Computed band gap, lattice parameter a and density of crystals with the antifluorite structure

Here we have 9 crystals with the antifluorite structure, and the table gives their band gap, lattice parameter a and density as we calculate them with PBE+D3(BJ) in GPAW 26.7.0. We work out the mean atomic mass from the formula, so it isn't a result of the calculations.

\begin{tabular}{lrrrr}
\hline
crystal & band gap (eV) & mean atomic mass (u) & a (Å) & density (g/cm³) \\
\hline
Na2S & 2.67 & 26.01 & 6.4348 & 1.9 \\
Li2O & 5.02 & 9.96 & 4.5816 & 2.1 \\
Na2O & 2.13 & 20.66 & 5.4891 & 2.5 \\
Be2C & 1.17 & 10.01 & 4.2958 & 2.5 \\
Li2Se & 2.92 & 30.95 & 5.8789 & 3.0 \\
Mg2Pb & 0.00 & 85.27 & 6.7808 & 5.5 \\
Zn2C & 0.00 & 47.59 & 5.1438 & 7.0 \\
Al2Au & 0.00 & 83.64 & 6.0000 & 7.7 \\
Cd2C & 0.00 & 78.94 & 5.7976 & 8.1 \\
\hline
\end{tabular}

Density and band gap tend to pull in opposite directions here: a higher density usually comes with a smaller band gap. One exception shows up with Li2Se and Na2O: Li2Se has the higher density (3.0 g/cm³ against 2.5 g/cm³), and still its band gap is larger, 2.92 eV against 2.13 eV. If we scan the density column, Cd2C comes out on top and Na2S ends up at the bottom.